## A table of band gap and formation energy for crystals of space group Cm that contain phosphorus

The table below collects the band gap and formation energy for 10 crystals of space group Cm that contain phosphorus, computed with PBEsol in Quantum ESPRESSO. The mean atomic mass column isn't a calculated result, since it simply follows from the formula. So with PBEsol, expect band gaps that are usually below what is measured. So keep in mind that some of these crystals exist only on paper. Calculations of this kind cannot say whether all of them can be made.

```
crystal,band gap (eV),mean atomic mass (u),formation energy (eV/atom)
AlIn3SbAsP2,0.00,78.76,-0.1842
AlGaIn4Sb2P4,0.42,76.95,-0.2052
Ga5InAs5P,0.38,72.42,-0.2931
Al3Ga3SbAs3P2,0.68,58.22,-0.3347
Ga2InP3,1.05,57.86,-0.3213
Ga4P3N,0.00,48.23,-0.1942
Al4SbAsP2,0.75,45.82,-0.3927
Al2GaAsP2,1.27,43.43,-0.4715
B3AsPN,0.00,25.39,-0.0909
Al3B3P2N4,1.08,19.28,-0.7113
```

As a rough rule in this table, a higher formation energy goes along with a smaller band gap, with some exceptions. One exception is AlGaIn4Sb2P4 against Ga5InAs5P: AlGaIn4Sb2P4 has the higher formation energy (-0.2052 eV/atom against -0.2931 eV/atom), yet its band gap is larger, 0.42 eV against 0.38 eV.